## Table of elastic constant C12, maximum zone-centre phonon frequency without LO shift and longitudinal speed of sound for crystals that contain arsenic

The following table holds the elastic constant C12, maximum zone-centre phonon frequency without LO shift and longitudinal speed of sound of 10 crystals that contain arsenic. The values come from calculations in the unnamed code with PBEsol.

\begin{tabular}{lrrrr}
\hline
crystal & structure & C12 (GPa) & max. phonon at Γ, no LO shift (cm⁻¹) & longitudinal speed of sound (km/s) \\
\hline
Ga4SbAs2P & R3m & 42.5 & 352 & 4.76 \\
Al3AsP2 & P-4m2 & 34.9 & 462 & 7.02 \\
BaAs & P-6m2 & 41.2 & 189 & 3.37 \\
In5SbAsP3 & R3m & 40.9 & 313 & 4.23 \\
GaIn2As3 & P3m1 & 38.0 & 247 & 4.23 \\
In7Sb3As4 & R3m & 34.9 & 208 & 3.73 \\
AlInAs2 & R3m & 41.4 & 347 & 4.71 \\
Ga2InAsN2 & P3m1 & 76.8 & 598 & 5.27 \\
ZnGeAs2 & I-42d & 49.7 & 268 & 4.77 \\
AlGa4As5 & R3m & 41.8 & 368 & 5.04 \\
\hline
\end{tabular}

The maximum zone-centre phonon frequency without LO shift is highest for Ga2InAsN2, at 598 cm⁻¹, and lowest for BaAs, at 189 cm⁻¹. The longitudinal speed of sound and the maximum zone-centre phonon frequency without LO shift tend to rise together: where the longitudinal speed of sound is higher, the maximum zone-centre phonon frequency without LO shift is mostly higher as well. The tendency does not hold for ZnGeAs2 compared with AlInAs2. Although the longitudinal speed of sound of ZnGeAs2 is higher, at 4.77 km/s against 4.71 km/s, its maximum zone-centre phonon frequency without LO shift of 268 cm⁻¹ is lower than the 347 cm⁻¹ of AlInAs2.